## Crystals of space group Imm2 that contain selenium: effective electron mass, minimum direct gap and density

Below are 9 crystals of space group Imm2 that contain selenium with their effective electron mass, minimum direct gap and density. All values were calculated with PBEsol using VASP 6.6.1.

| crystal | electron mass (mₑ) | minimum direct gap (eV) | density (g/cm³) |
|---|---|---|---|
| Mg7SeS6 | 0.241 | 2.8 | 2.3 |
| Mg3Zn4Se4S3 | 0.159 | 1.8 | 3.9 |
| Zn5SeS4 | 0.151 | 1.8 | 4.5 |
| MgZn4Se4S | 0.122 | 1.5 | 4.7 |
| Mg2HgTe2Se | 0.109 | 0.9 | 5.1 |
| Mg6Zn2Te7Se | 0.267 | 0.5 | 5.2 |
| Cd5TeSeS3 | 0.069 | 0.4 | 5.3 |
| Zn5TeSe4 | 0.087 | 0.9 | 5.5 |
| MgPb2TeSe2 | 0.182 | 0.8 | 7.2 |

Crystals with a higher density mostly have a smaller minimum direct gap. Zn5TeSe4 goes against this: its density is higher than that of Mg6Zn2Te7Se (5.5 g/cm³ against 5.2 g/cm³), yet its minimum direct gap is larger (0.9 eV against 0.5 eV).